### Calculated formation energy and band gap for crystals that contain oxygen

We calculated formation energy and band gap for 10 crystals that contain oxygen. The method was PBEsol, and the program was VASP.

<table>
<tr><th>crystal</th><th>formation energy (eV/atom)</th><th>band gap (eV)</th></tr>
<tr><td>AgAuO2 (R-3m)</td><td>0.0572</td><td>0.000</td></tr>
<tr><td>Pd4Se3O (I-42m)</td><td>-0.2624</td><td>0.000</td></tr>
<tr><td>Al3InC2O2 (P3m1)</td><td>-0.8504</td><td>0.000</td></tr>
<tr><td>Zn2SnO3 (P3m1)</td><td>-1.2735</td><td>0.000</td></tr>
<tr><td>Ti2SnN2O (I4mm)</td><td>-1.3510</td><td>0.000</td></tr>
<tr><td>TiCdB2O6 (R-3)</td><td>-2.4362</td><td>2.760</td></tr>
<tr><td>Zr2GeSnO8 (Amm2)</td><td>-2.5165</td><td>1.604</td></tr>
<tr><td>ZrHfW2O8 (C222)</td><td>-2.5673</td><td>0.000</td></tr>
<tr><td>Zr2SnO6 (C2)</td><td>-2.5777</td><td>3.807</td></tr>
<tr><td>ZrSiO4 (P321)</td><td>-3.0017</td><td>4.721</td></tr>
</table>

As a tendency, a larger band gap goes with a lower formation energy. One exception involves TiCdB2O6 and ZrHfW2O8. Of the two, TiCdB2O6 has the larger band gap, 2.760 eV to 0.000 eV. Its formation energy, at -2.4362 eV/atom, is higher than the -2.5673 eV/atom of ZrHfW2O8.

Of all entries, AgAuO2 has the highest formation energy (0.0572 eV/atom). ZrSiO4 has the lowest (-3.0017 eV/atom). The 4 crystals that contain zirconium have a mean formation energy of -2.6658 eV/atom. The others average -1.0194 eV/atom.